Sulfur vacancies and their defect formation energy, outward shift of the neighbours and gap between filled and empty levels

Calculations with rev-vdW-DF2 in VASP gave the defect formation energy, outward shift of the neighbours and gap between filled and empty levels of 10 sulfur vacancies. The table shows the results.

| crystal | crystal structure | defect | defect formation energy (eV) | mean outward shift of neighbours (Å) | gap between filled and empty levels (eV) |
|---|---|---|---|---|---|
| HfPtSe2S2 | Pm | S vacancy (next to 1 Hf and 2 Pt), cell of 23 atoms | 1.831 | 0.031 | 0.00 |
| WSeS | P-6m2 | S vacancy, cell of 23 atoms | 3.671 | -0.039 | 0.26 |
| PdSeS | Pca2_1 | S vacancy, cell of 23 atoms | 1.837 | -0.151 | 0.00 |
| W2SeS3 | P3m1 | S vacancy (site 2 of 3), cell of 23 atoms | 3.461 | -0.053 | 0.60 |
| PdPtSe2S2 | P-1 | S vacancy (next to 2 Pt and 1 S), cell of 23 atoms | 2.988 | 0.029 | 0.16 |
| Mo4TeSe4S3 | P3m1 | S vacancy (site 1 of 3), cell of 35 atoms | 3.431 | 0.032 | 0.00 |
| W2Mo2SeS7 | P3m1 | S vacancy (site 2 of 7), cell of 35 atoms | 3.234 | -0.004 | 0.08 |
| MoSnS4 | P-6m2 | S vacancy (next to 3 Mo), cell of 23 atoms | 3.696 | 0.026 | 0.00 |
| W3MoSe5S3 | P3m1 | S vacancy (site 3 of 3), cell of 35 atoms | 3.674 | -0.022 | 0.04 |
| WMoTe2SeS | P3m1 | S vacancy (next to 3 Mo), cell of 35 atoms | 3.424 | 0.235 | 0.00 |

The defect formation energy and the gap between filled and empty levels appear unrelated in this table. The defect formation energy of the S vacancy in W2SeS3 (3.461 eV) is close to that of the S vacancy in WMoTe2SeS (3.424 eV). The gap between filled and empty levels is not. It is 0.60 eV for the S vacancy in W2SeS3 and 0.00 eV for the S vacancy in WMoTe2SeS. Crystals that contain tungsten number 5. On average their defect formation energy is 3.493 eV, against 2.757 eV for the others. The defect formation energy ranges from 1.831 eV for the S vacancy in HfPtSe2S2 to 3.696 eV for the S vacancy in MoSnS4.

The defect energies assume neutral defects. Atoms are exchanged with the pure elements.